**Table of volume per atom and formation energy for crystals that contain sulfur**

Here we look at 10 crystals that contain sulfur. Their volume per atom and formation energy were calculated in UPET with PET-MAD-S 1.6, and the table below shows the results. The mean atomic mass in the table is not a result of the calculations, since it follows directly from the chemical formula.

| crystal | structure | volume per atom (Å³) | formation energy (eV/atom) | mean atomic mass (u) |
|---|---|---|---|---|
| Mg2Cd4Te5S | Cm | 32.65 | -0.805 | 97 |
| Sb4Te4SeS | Pm | 32.28 | -0.164 | 111 |
| Pb8Se5S3 | C2/m | 28.49 | -0.689 | 134 |
| Cd5TeS4 | R3m | 27.09 | -0.749 | 82 |
| CdHgS2 | R3m | 25.75 | -0.526 | 94 |
| CdHg3Te2S2 | P4/mmm | 24.98 | -0.128 | 129 |
| Zn2TeS | P3m1 | 23.96 | -0.729 | 73 |
| ZrHfS4 | Imma | 23.55 | -1.832 | 66 |
| Zn4SeS3 | P3m1 | 20.36 | -0.975 | 55 |
| ZrMoCS | P-6m2 | 14.06 | -0.918 | 58 |

Of all the crystals here, CdHg3Te2S2 has the highest formation energy (-0.128 eV/atom), while ZrHfS4 has the lowest (-1.832 eV/atom). Crystals with a higher mean atomic mass tend to have a higher formation energy as well. Contrary to this tendency, Mg2Cd4Te5S has a higher mean atomic mass than Zn2TeS (97 u against 73 u), while its formation energy is lower (-0.805 eV/atom against -0.729 eV/atom). Compare also Pb8Se5S3 with Sb4Te4SeS. Although Pb8Se5S3 has the higher mean atomic mass, 134 u as opposed to 111 u, the formation energy of Pb8Se5S3 is lower: -0.689 eV/atom against -0.164 eV/atom for Sb4Te4SeS. For the 5 crystals in the table that contain tellurium, the formation energy averages -0.515 eV/atom. The other crystals have a mean formation energy of -0.988 eV/atom.